We ran SevenNet-l3i5 calculations in SevenNet for 13 crystals that contain barium and report their mean nearest-neighbour distance and elastic constant C11 in the following table.

```
crystal             mean nearest-neighbour distance (Å)  C11 (GPa)
BaSrAs (I4/mmm)                                   3.239         37
BaMg4Si3 (P4/mmm)                                 2.784         83
BaCaW2S6 (P4/mmm)                                 2.574        160
Ba3ZnP2O (P4/mmm)                                 2.489         52
Ba2NbBiO6 (P4/mmm)                                2.283        229
Ba2HfPbO6 (Fm-3m)                                 2.278        234
Ba2ScTiO6 (Fm-3m)                                 2.192        241
Ba2NbFeO6 (P4/mmm)                                2.179        270
Ba2HfCrO6 (P4/mmm)                                2.178        255
BaSrTiSnO6 (I-4)                                  2.154        265
BaCaTi2O6 (P4mm)                                  2.051        257
BaTiAl2O6 (P4/mmm)                                1.990        262
BaSiB12 (P4/mmm)                                  1.898        294
```

In most cases, the crystal with the higher elastic constant C11 has the smaller mean nearest-neighbour distance. An example that does not fit is Ba2NbFeO6, whose elastic constant C11 (270 GPa) is higher than that of BaCaTi2O6 (257 GPa), although its mean nearest-neighbour distance (2.179 Å) is larger than that of BaCaTi2O6 (2.051 Å). If we take only the 9 crystals that contain oxygen, the mean elastic constant C11 is 229 GPa, compared with 144 GPa for the remaining ones. At the top of the range in elastic constant C11 sits BaSiB12 with 294 GPa, and at the bottom BaSrAs with 37 GPa.